Formation energy and volume per atom of crystals that contain aluminium

The table below holds the formation energy and volume per atom for 6 crystals that contain aluminium. All values are computed with PBE in VASP 6.6.1.

```
crystal,structure,formation energy (eV/atom),volume per atom (Å³)
AlCuO2,R3m,-1.649,11.5
AlGa5N6,P3m1,-0.620,11.6
NbAlO4,Cmc2_1,-2.661,12.3
AlRu3,Immm,-0.140,13.8
Al5CuIr,P-6m2,-0.195,15.2
NbAlBi,Cc,0.056,22.2
```

The volume per atom ranges from 11.5 Å³ for AlCuO2 up to 22.2 Å³ for NbAlBi. As a rule, the volume per atom is larger where the formation energy is higher, though not in every case. This does not hold for AlCuO2 and NbAlO4: AlCuO2 has the higher formation energy of the two, -1.649 eV/atom against -2.661 eV/atom, and still the smaller volume per atom, 11.5 Å³ against 12.3 Å³.